### Point defects in crystals that contain selenium: maximum shift of a host atom and defect formation energy

In this section we look at 9 point defects in crystals that contain selenium, whose maximum shift of a host atom and defect formation energy were calculated with r2SCAN in the unnamed code and are given in the table below.

```
crystal      crystal structure                                             defect  max. shift of a host atom (Å)  defect formation energy (eV)
Cd2TeSe                  P-4m2                       Se vacancy, cell of 31 atoms                           0.77                          2.97
Cu6SeS5                   P3m1         Cu vacancy (site 6 of 6), cell of 35 atoms                           0.07                          0.97
Cd4SeS3                   P3m1                   S interstitial, cell of 33 atoms                           1.17                          1.52
InCuSe2                  I-42d                  Cu interstitial, cell of 33 atoms                           0.23                          1.95
Ge3SnTe2Se2                 Pm  Sn-on-Te antisite (6-fold site), cell of 32 atoms                           0.33                          1.51
Cd5SeS4                    R3m          S vacancy (site 1 of 4), cell of 29 atoms                           0.62                          3.13
Ca3SnSe4                  Pmmm  Sn-on-Se antisite (site 3 of 3), cell of 32 atoms                           0.14                          4.17
Cd3Te2Se                    C2                  Cu interstitial, cell of 25 atoms                           1.27                          1.46
Mg2SeS                     R3m                   O interstitial, cell of 33 atoms                           0.71                         −0.63
```

The defect formation energy ranges from −0.63 eV for the O interstitial in Mg2SeS up to 4.17 eV for the Sn-on-Se antisite in Ca3SnSe4. Setting the defect formation energy beside the maximum shift of a host atom, we see no recognizable trend in the values of this table. Although the defect formation energy of the S interstitial in Cd4SeS3, 1.52 eV, is close to that of the Sn-on-Te antisite in Ge3SnTe2Se2, 1.51 eV, the maximum shift of a host atom of the two is clearly different: 1.17 Å against 0.33 Å.

The energies listed are those of neutral defects, where atoms are exchanged with the pure elements.